Table of minimum direct gap, effective hole mass and mean nearest-neighbour distance for crystals of four elements

This table contains 11 crystals of four elements. For each, the minimum direct gap, effective hole mass and mean nearest-neighbour distance were calculated with PBE in SIESTA.

| crystal | minimum direct gap (eV) | hole mass (mₑ) | mean nearest-neighbour distance (Å) |
|---|---|---|---|
| Zn3HgSeS3 (Pm) | 0.807 | 0.30 | 2.40 |
| ZrHfTi2O8 (Imm2) | 2.433 | 2.14 | 1.98 |
| ZrSi2GeO8 (I-4m2) | 0.940 | 1.99 | 1.72 |
| BaIn2SbP (P6_3mc) | 0.424 | 0.25 | 2.91 |
| ScGa2B3N6 (P3m1) | 2.478 | 0.63 | 1.71 |
| K2YTe2F (Cmmm) | 1.368 | 0.56 | 2.85 |
| Al2BAsP2 (Imm2) | 1.488 | 0.28 | 2.16 |
| ScAl2GaN4 (Cm) | 3.160 | 1.67 | 1.94 |
| Be3CdSe2S2 (P3m1) | 2.240 | 0.68 | 2.20 |
| Cs2CuAuO2 (C2/m) | 1.465 | 0.71 | 2.28 |
| Mg4ZnTe3S2 (R3m) | 1.374 | 0.39 | 2.61 |

In most cases, a larger minimum direct gap goes with a smaller mean nearest-neighbour distance. Compared with ZrSi2GeO8, Be3CdSe2S2 has a larger minimum direct gap (2.240 eV against 0.940 eV) but a mean nearest-neighbour distance that is larger (2.20 Å against 1.72 Å). This pair runs against the tendency. In the table, the mean nearest-neighbour distance of BaIn2SbP (2.91 Å) is the largest, and that of ScGa2B3N6 (1.71 Å) the smallest.